The entries in the table are the band gaps of 10 crystals of four elements, computed with HSE06@PBE in GPAW. The crystal structures used here had been relaxed beforehand with PBEsol. The column with the mean atomic mass is taken from the formula of each crystal rather than computed.

| crystal | structure | band gap (eV) | mean atomic mass (u) |
|---|---|---|---|
| AlB3PN3 | Cm | 1.4 | 16.55 |
| Sr3MgHF7 | Amm2 | 5.5 | 35.10 |
| ZnGa4CdO8 | F-43m | 3.6 | 41.76 |
| Mg2ZnCdS4 | Cm | 3.2 | 44.33 |
| SiGeSeS3 | P1 | 2.9 | 45.98 |
| InAgGe2O6 | R-3 | 2.8 | 46.39 |
| Sr2TaAlO6 | I4/m | 5.5 | 47.92 |
| Hf2SiGeO8 | Fmm2 | 6.0 | 48.81 |
| RbNbWO6 | Imma | 4.5 | 50.91 |
| Mg3Hg3SeS5 | P31m | 1.6 | 76.16 |

If the crystals are sorted by band gap, their mean atomic mass shows no clear pattern. The band gap ranges from 1.4 eV for AlB3PN3 to 6.0 eV for Hf2SiGeO8.